## Computed density, volume per atom and lattice parameter c of crystals of space group R3 that contain bismuth

This record gives calculated density, volume per atom and lattice parameter c for 6 crystals of space group R3 that contain bismuth. The calculations were run in SIESTA with LDA. Unlike the other columns, the mean atomic mass came directly from the composition.

```json
[
  {"crystal": "InAu4Bi", "density (g/cm³)": 15.502, "volume per atom (Å³)": 19.85, "mean atomic mass (u)": 185, "c (Å)": 13.52},
  {"crystal": "FeRuBi2O6", "density (g/cm³)": 9.552, "volume per atom (Å³)": 11.66, "mean atomic mass (u)": 67, "c (Å)": 12.79},
  {"crystal": "TiRuBi2O6", "density (g/cm³)": 9.436, "volume per atom (Å³)": 11.67, "mean atomic mass (u)": 66, "c (Å)": 12.46},
  {"crystal": "In3BiO6", "density (g/cm³)": 8.037, "volume per atom (Å³)": 13.42, "mean atomic mass (u)": 65, "c (Å)": 14.57},
  {"crystal": "NaLiBi2O6", "density (g/cm³)": 7.260, "volume per atom (Å³)": 12.44, "mean atomic mass (u)": 54, "c (Å)": 14.24},
  {"crystal": "TaBiH2S6", "density (g/cm³)": 5.783, "volume per atom (Å³)": 16.78, "mean atomic mass (u)": 58, "c (Å)": 15.53}
]
```

Crystals with a higher density generally had a smaller lattice parameter c. The trend did not hold for InAu4Bi compared with TiRuBi2O6. Although InAu4Bi had the higher density (15.502 g/cm³ versus 9.436 g/cm³), its lattice parameter c (13.52 Å) was larger than that of TiRuBi2O6 (12.46 Å). The lattice parameter c was largest for TaBiH2S6 (15.53 Å) and smallest for TiRuBi2O6 (12.46 Å).